The following 7 point defects in crystals that contain indium were calculated with PBEsol in Quantum ESPRESSO, and the table reports their gap between filled and empty levels and defect formation energy.

```
crystal      crystal structure                                             defect  gap between filled and empty levels (eV)  defect formation energy (eV)
AlGa2InAsP3                 Pm         Ga vacancy (next to 4 P), cell of 31 atoms                                     0.000                          4.15
GaIn2As3                 I-4m2                  As interstitial, cell of 31 atoms                                     0.000                          2.48
GaIn3As2P2                Amm2  As-on-In antisite (site 1 of 2), cell of 32 atoms                                     0.000                          1.59
GaInN2                     R3m                Ga-on-In antisite, cell of 28 atoms                                     0.318                         −1.41
AlGaIn2N4                 P3m1                In-on-Ga antisite, cell of 32 atoms                                     0.575                          1.05
Al3InN4                  Pm-3m                Al-on-In antisite, cell of 32 atoms                                     2.024                         −4.92
Al3InO6                     R3                Al-on-In antisite, cell of 40 atoms                                     3.873                         −3.43
```

For the 3 entries that contain arsenic, the gap between filled and empty levels averages 0.000 eV. The corresponding mean for the other entries is 1.698 eV. In general, the defect formation energy falls as the gap between filled and empty levels rises, though not in every case. One departure concerns the In-on-Ga antisite in AlGaIn2N4 and the Ga-on-In antisite in GaInN2. The gap between filled and empty levels is 0.575 eV for the In-on-Ga antisite in AlGaIn2N4 and 0.318 eV for the Ga-on-In antisite in GaInN2, while the defect formation energy is 1.05 eV and −1.41 eV respectively, so the defect formation energy of the In-on-Ga antisite in AlGaIn2N4 is higher despite the larger gap between filled and empty levels.

The energies listed are those of neutral defects, taking the pure elements as the source and sink of the exchanged atoms.